**Point defects in crystals that contain oxygen: maximum atomic spin moment, defect formation energy, outward shift of the neighbours and maximum gap near the Fermi level**

Calculations with r2SCAN in the unnamed code were carried out for 10 point defects in crystals that contain oxygen. The table gives the resulting maximum atomic spin moment, defect formation energy, outward shift of the neighbours and maximum gap near the Fermi level.

```
crystal,crystal structure,defect,max. spin moment of an atom (μB),defect formation energy (eV),mean outward shift of neighbours (Å),max. gap near the Fermi level (eV)
LaGaO3,Imma,"La vacancy, cell of 29 atoms",0.608,13.7,0.06,3.716
MgZnO2,P-4m2,"Mg vacancy, cell of 31 atoms",0.307,8.9,0.21,2.303
NaCoO2,R-3m,"Na vacancy, cell of 27 atoms",0.115,2.4,0.03,1.521
Mg2GeSnO6,R3,"Sn vacancy, cell of 39 atoms",0.622,10.9,0.18,2.599
Sr2GaSbO6,I4/m,"Sb vacancy, cell of 39 atoms",0.672,13.0,0.07,2.460
K6Si2O7,P2_1/c,"K vacancy (site 1 of 3), cell of 29 atoms",0.093,3.9,0.13,4.253
ZrTi3O8,P2,"Ti vacancy (site 1 of 3), cell of 23 atoms",0.781,16.3,0.15,1.649
SrSb2O6,P-31m,"Sb vacancy, cell of 26 atoms",0.685,13.3,0.15,2.114
Ba3SrMo4O16,P1,"Mo vacancy (site 3 of 4), cell of 23 atoms",0.907,12.6,-0.04,1.350
Ba2LaNbO6,I4/m,"Ba-on-La antisite, cell of 40 atoms",0.160,5.0,0.10,3.607
```

There is a general tendency for the maximum atomic spin moment to be larger in crystals whose defect formation energy is higher. The La vacancy in LaGaO3 and the Mo vacancy in Ba3SrMo4O16 run against this tendency. The La vacancy in LaGaO3 has the higher defect formation energy of the two (13.7 eV against 12.6 eV), yet its maximum atomic spin moment is smaller (0.608 μB against 0.907 μB).

The maximum atomic spin moment ranges from 0.093 μB for the K vacancy in K6Si2O7 to 0.907 μB for the Mo vacancy in Ba3SrMo4O16. Of the crystals in the table, 3 contain strontium. Their mean maximum atomic spin moment is 0.755 μB, while that of the other crystals is 0.384 μB. All defects are taken as neutral. Their energies are given for exchange of atoms with the pure elements.